This table gathers 18 crystals of space group R-3c that contain oxygen and gives the band gap, density and mean nearest-neighbour distance of each, as r2SCAN predicts them in VASP 6.6.1.

| crystal | band gap (eV) | density (g/cm³) | mean nearest-neighbour distance (Å) |
|---|---|---|---|
| Y2O3 | 5.06 | 5.15 | 2.236 |
| GaBO3 | 4.99 | 4.96 | 1.502 |
| Sc2O3 | 4.77 | 3.89 | 2.072 |
| LaLuO3 | 4.41 | 8.11 | 2.226 |
| La2O3 | 4.24 | 6.16 | 2.398 |
| InBO3 | 3.57 | 5.47 | 1.538 |
| SrSnO3 | 2.52 | 6.33 | 2.152 |
| LaCrO3 | 2.41 | 6.76 | 2.063 |
| GaInO3 | 2.10 | 7.16 | 1.998 |
| WO3 | 1.35 | 7.32 | 1.906 |
| SeO3 | 1.17 | 5.52 | 1.813 |
| NaBiO3 | 0.70 | 7.02 | 2.140 |
| LaAuO3 | 0.00 | 9.17 | 2.195 |
| Zr3O | 0.00 | 6.68 | 2.270 |
| NiBiO3 | 0.00 | 9.55 | 2.019 |
| AgPO3 | 0.00 | 6.89 | 1.890 |
| LiOsO3 | 0.00 | 8.26 | 1.908 |
| Hf3O | 0.00 | 13.47 | 2.235 |

The density and the mean nearest-neighbour distance show no clear relation in this table. Swapping one element for its heavier neighbour in the same group raises the mean nearest-neighbour distance each time: Sc2O3 2.072 Å, Y2O3 2.236 Å, La2O3 2.398 Å.